**Point defects in crystals that contain silver: gap between filled and empty levels, distance to the site's neighbours and change in volume per atom**

In this exercise we work with 8 point defects in crystals that contain silver, whose gap between filled and empty levels, distance to the site's neighbours and change in volume per atom were computed at the HSE06 level in the unnamed code.

| crystal | crystal structure | defect | gap between filled and empty levels (eV) | mean distance to neighbours (Å) | change in volume (%) |
|---|---|---|---|---|---|
| VAg3Te4 | P-43m | Na-doped, cell of 32 atoms | 1.265 | 2.964 | 3.519 |
| AgBC4N4 | P-43m | As-doped, cell of 40 atoms | 4.889 | 1.639 | 3.106 |
| Ag3AsS4 | Pmn2_1 | Bi-doped, cell of 32 atoms | 1.024 | 2.463 | 2.508 |
| CdAg2GeTe2Se2 | C2 | Pb-doped, cell of 32 atoms | 0.000 | 3.010 | 2.450 |
| ZnAg2SiS4 | Pc | In-doped, cell of 32 atoms | 0.488 | 2.639 | 2.375 |
| InCdAgSe3 | Cm | Al-doped, cell of 36 atoms | 0.000 | 2.436 | -0.426 |
| MgAg2SnTe4 | I-42m | Zn-doped, cell of 40 atoms | 0.824 | 2.707 | -0.827 |
| In4CuAg3Te8 | P-4 | Si-doped, cell of 32 atoms | 0.000 | 2.675 | -0.883 |

If the rows are compared pairwise, the one with the larger change in volume per atom usually also has the larger gap between filled and empty levels. Compare Pb-doped CdAg2GeTe2Se2 with Zn-doped MgAg2SnTe4. With 2.450 % against -0.827 %, Pb-doped CdAg2GeTe2Se2 has the larger change in volume per atom, and still its gap between filled and empty levels is smaller: 0.000 eV against 0.824 eV.